# Crystals of four elements, computed minimum direct gaps

Calculations with PW91 in GPAW gave minimum direct gaps for 17 crystals of four elements. The results are listed below. The structures used here come from a relaxation with PBEsol. That step came first. The mean atomic mass is not a calculated result. It follows from the formula.

```
crystal,structure,mean atomic mass (u),minimum direct gap (eV)
ZrTiPb2O6,P4mm,64.9,2.8
Ga2InBN4,Pm,40.1,1.4
Al2Ga2GeO8,C2/m,30.3,3.1
Li2TaNbO6,R3,38.4,3.4
Ca2ZrTiO6,P4/mmm,31.5,2.0
CsNb2BiO7,P4/mmm,58.2,2.0
Sc2GeTe2S2,I-4m2,68.8,0.5
GaTlBi2O6,P-6m2,78.8,2.0
LiCu4BiO4,C2,53.4,1.0
BaTi2PbO6,I4mm,53.6,2.1
Al5GaSb4P2,Cm,62.8,0.5
SrLaAlO4,I4mm,45.4,3.3
Sr2SeSO2,R3m,53.0,0.6
TaAlN2O,C2/m,50.4,1.5
Ba2SrHf3O9,Cmmm,69.4,3.9
Cd4SiSnO8,C2/m,51.7,0.3
BaTi2SnO6,P4/mmm,44.8,1.1
```

The minimum direct gap is largest for Ba2SrHf3O9 (3.9 eV) and smallest for Cd4SiSnO8 (0.3 eV). In this table, the mean atomic mass does not follow the minimum direct gap in any clear way. 14 crystals contain oxygen. Their mean minimum direct gap is 2.1 eV. For the others it is 0.8 eV.